## Computed refractive index and band gap for crystals that contain strontium

Calculated values of the refractive index and band gap are reported for 7 crystals that contain strontium. VASP was used throughout, with AM05 as the method. The structures used here were obtained from a preceding relaxation with r2SCAN. The mean atomic mass was obtained from the formula and not from the calculations.

```
crystal      structure  mean atomic mass (u)  long-wavelength refractive index  band gap (eV)
Sr2Li2SeSF2       P4mm                  42.3                              1.99          3.280
SrSnO3            Imma                  50.9                              2.06          1.907
SrO          rock salt                  51.8                              1.96          3.232
Sr2Cu2SeSF2       P4mm                  56.4                              2.40          1.393
BaSr3O4          Pm-3m                  58.0                              1.99          2.455
BaSrO2          P4/mmm                  64.2                              2.01          2.198
Ba3SrO4          Pm-3m                  70.5                              2.03          2.130
```

In most cases, the band gap is smaller where the refractive index is higher. This tendency does not hold for Sr2Li2SeSF2 and SrO. Although Sr2Li2SeSF2 has the higher refractive index of the two (1.99 against 1.96), its band gap, 3.280 eV, is larger than that of SrO, 3.232 eV. The refractive index ranges from 1.96 for SrO to 2.40 for Sr2Cu2SeSF2.